Minimum direct gap and mean nearest-neighbour distance computed for a set of crystals of space group I-4m2 that contain antimony

Computed values of the minimum direct gap and mean nearest-neighbour distance are given for 9 crystals of space group I-4m2 that contain antimony. We used r2SCAN within VASP. The calculations do not produce the mean atomic mass. We obtain it from the formula of each crystal.

| crystal | mean atomic mass (u) | minimum direct gap (eV) | mean nearest-neighbour distance (Å) |
|---|---|---|---|
| LiLaSb2O7 | 46 | 0.8 | 2.030 |
| GaB2SbAs2 | 60 | 0.4 | 2.222 |
| Al4GaSb2As3 | 65 | 1.0 | 2.527 |
| Al2GaSbAs2 | 66 | 1.4 | 2.508 |
| AlGa2SbAs2 | 73 | 0.7 | 2.504 |
| AlIn2SbP2 | 73 | 0.8 | 2.535 |
| Al3Ga2Sb5 | 83 | 1.0 | 2.668 |
| Ga4InSb5 | 100 | 0.2 | 2.682 |
| AlIn2Sb3 | 104 | 0.6 | 2.763 |

We observe a positive trend between the mean nearest-neighbour distance and the mean atomic mass. Exceptions may occur. The trend does not hold for Al4GaSb2As3 and AlGa2SbAs2. Al4GaSb2As3 has a mean nearest-neighbour distance of 2.527 Å, which is larger than the 2.504 Å of AlGa2SbAs2. Its mean atomic mass of 65 u is still lower than the 73 u of AlGa2SbAs2. At 2.763 Å, AlIn2Sb3 shows the largest mean nearest-neighbour distance of the set. LiLaSb2O7 shows the smallest, with 2.030 Å.

Such calculations leave open whether each of these crystals can be made. Some are so far known only on paper.